Calculated densities of states near the Fermi level across crystals that contain nitrogen

For 13 crystals that contain nitrogen, we calculate the densities of states near the Fermi level with LDA, running the calculations in Quantum ESPRESSO, and collect the results in the table below. We take the structures as relaxed with PBE and do not relax them again. One column, the mean atomic mass, stands apart: the formula determines it, not the calculations.

| crystal | DOS within 0.2 eV of the Fermi level (states/eV per atom) | mean atomic mass (u) |
|---|---|---|
| V8CN (P4/mmm) | 1.30 | 43 |
| AlFeAsN (P3m1) | 0.89 | 43 |
| AlFePN (P3m1) | 0.81 | 32 |
| Nb2VCN2 (I4mm) | 0.73 | 46 |
| AlFeSbN (P3m1) | 0.56 | 55 |
| TiVWN3 (P3m1) | 0.51 | 54 |
| TaNbN2 (P4/mmm) | 0.41 | 75 |
| HfTi2Cr2N5 (R3m) | 0.41 | 45 |
| ZrHf4CN4 (R3m) | 0.31 | 87 |
| TaNbN2 (P3m1) | 0.26 | 75 |
| Ge3N2 (R3m) | 0.25 | 49 |
| AlGa3SbN3 (P3m1) | 0.16 | 50 |
| TaN (WC type) | 0.04 | 97 |

V8CN has the highest density of states near the Fermi level in the table, 1.30 states/eV per atom, while TaN has the lowest, 0.04 states/eV per atom. The table shows an opposing tendency: a higher density of states near the Fermi level usually goes with a lower mean atomic mass. Compare TaNbN2 (P4/mmm) with Ge3N2. The density of states near the Fermi level is higher for TaNbN2 (P4/mmm), 0.41 states/eV per atom against 0.25 states/eV per atom, and still the mean atomic mass of TaNbN2 (P4/mmm) is higher: 75 u against 49 u. Compare ZrHf4CN4 with AlGa3SbN3 and the rule fails again. The density of states near the Fermi level is higher for ZrHf4CN4, 0.31 states/eV per atom rather than 0.16 states/eV per atom. The mean atomic mass, however, is higher for ZrHf4CN4: 87 u, where AlGa3SbN3 has 50 u.